Computed lattice parameter a and lattice parameter b of selected crystals of space group Fddd that contain silicon

Calculations with MACE-MPA-0 in MACE provide the lattice parameter a and lattice parameter b of the 8 crystals of space group Fddd that contain silicon compiled below.

| crystal | a (Å) | b (Å) |
|---|---|---|
| ZrSi2 | 5.0520 | 8.55 |
| HfSi2 | 5.0133 | 8.57 |
| NbSi2 | 4.8177 | 8.32 |
| TaSi2 | 4.7768 | 8.27 |
| SiO2 | 4.7631 | 9.51 |
| MoSi2 | 4.6146 | 8.09 |
| WSi2 | 4.5962 | 8.03 |
| VSi2 | 4.5570 | 7.92 |

- Across the table, lattice parameter a and lattice parameter b tend to increase together: crystals with a larger lattice parameter a mostly have a larger lattice parameter b.
- Comparing ZrSi2 with SiO2 gives a counterexample. The lattice parameter a of ZrSi2 (5.0520 Å) exceeds that of SiO2 (4.7631 Å), while the lattice parameter b of ZrSi2 (8.55 Å) is smaller than that of SiO2 (9.51 Å).
- ZrSi2 has the largest lattice parameter a in the table (5.0520 Å), and VSi2 the smallest lattice parameter a (4.5570 Å).
- Along VSi2 4.5570 Å, NbSi2 4.8177 Å, TaSi2 4.7768 Å, where one element descends its group in the periodic table, the lattice parameter a shows no uniform direction.